Density of states near the Fermi level and work function of films that contain phosphorus, calculated values

The table lists the density of states near the Fermi level and work function of 9 films that contain phosphorus, calculated with WC in Quantum ESPRESSO 7.5. All calculations start from geometries previously relaxed with PBEsol.

```
crystal          crystal structure                     film  DOS within 0.2 eV of the Fermi level (states/eV per atom)  work function (eV)
SnP(100)                         –  12 Å, Sn at the surface                                                      0.326                 4.7
TaP(11-20)                 WC type                   11.5 Å                                                      0.432                 4.2
Cs2TiPCl(11-20)              P-6m2                    8.5 Å                                                      0.493                 1.9
WP(100)                     I4_1md                    8.0 Å                                                      0.503                 4.9
LuScPCl(11-20)                 R3m                    7.6 Å                                                      0.551                 3.2
MnP(001)                      Pnma                   11.6 Å                                                      0.645                 5.0
MoP(11-20)                 WC type                   11.2 Å                                                      0.715                 4.6
BaRu2AsP(101)                    –    8 Å, P at the surface                                                      0.823                 4.0
BaNi2AsP(100)                 I4mm                    7.9 Å                                                      0.838                 3.7
```

The density of states near the Fermi level and the work function of these crystals do not appear to be related in any systematic way. The work function ranges from 1.9 eV for Cs2TiPCl(11-20) to 5.0 eV for MnP(001).